The following table holds 10 films that contain zirconium. For each of them the electron affinity, band gap and mean nearest-neighbour distance were calculated with PBEsol, and the program used was VASP.

```
crystal	crystal structure	film	electron affinity (eV)	band gap (eV)	mean nearest-neighbour distance (Å)
BaLa2ZrO6(001)	P2_1/c	12.0 Å	1.6	2.659	2.148
Zr3Hf2O10(001)	–	8 Å, Hf at the surface	2.2	3.171	1.992
ZrSiC2(11-20)	P6_3mc	6.7 Å	2.8	0.846	1.905
ZrHfO4(100)	P2_1	15.1 Å	3.6	3.465	2.059
ZrTiO4(100)	C2/m	12.2 Å	3.8	3.366	1.902
ZrTiSi2Ge2(100)	C2	4.4 Å	4.3	0.000	2.490
Zr3Sn2O10(001)	–	8 Å, Sn at the surface	4.6	1.603	2.012
ZrSnS4(110)	Imma	5.1 Å	4.8	1.157	2.400
Zr3Se2O4(001)	–	8 Å, Se at the surface	5.1	0.770	2.172
ZrHfSe4(100)	I-4m2	10.5 Å	5.3	0.471	2.540
```

On the whole, the mean nearest-neighbour distance is smaller where the band gap is larger, although this is a tendency and not a strict rule. One exception: BaLa2ZrO6(001) has a larger band gap than ZrSiC2(11-20) (2.659 eV against 0.846 eV), while its mean nearest-neighbour distance is larger (2.148 Å against 1.905 Å). Of all the crystals in the table, ZrHfO4(100) has the largest band gap, 3.465 eV, and ZrTiSi2Ge2(100) the smallest, 0.000 eV.